For 8 crystals that contain hafnium, the basal-plane Drude plasma energy and product of resistivity and mean free path were calculated with r2SCAN in the unnamed plane-wave code and are given in the table.

| crystal | structure | basal-plane Drude plasma energy (eV) | resistivity × mean free path (×10⁻¹⁶ Ω m²) |
|---|---|---|---|
| Zr2HfC3 | I4/mmm | 3.076 | 34.002 |
| HfAu2 | I4/mmm | 3.332 | 20.434 |
| HfWCN | P3m1 | 4.384 | 15.514 |
| Hf2CN | P-3m1 | 3.846 | 14.283 |
| HfRu2Si2 | I4/mmm | 4.623 | 13.580 |
| HfNb2C3 | P-3m1 | 5.550 | 12.558 |
| Zr2Hf2O | P4/mmm | 4.702 | 11.243 |
| HfNb2N3 | I4/mmm | 9.030 | 8.308 |

In general, the basal-plane Drude plasma energy is lower where the product of resistivity and mean free path is larger. HfWCN and Hf2CN are one exception to this tendency: HfWCN has the larger product of resistivity and mean free path (15.514 ×10⁻¹⁶ Ω m² against 14.283 ×10⁻¹⁶ Ω m²), yet its basal-plane Drude plasma energy is higher (4.384 eV against 3.846 eV). The values of product of resistivity and mean free path span from 34.002 ×10⁻¹⁶ Ω m² for Zr2HfC3 down to 8.308 ×10⁻¹⁶ Ω m² for HfNb2N3.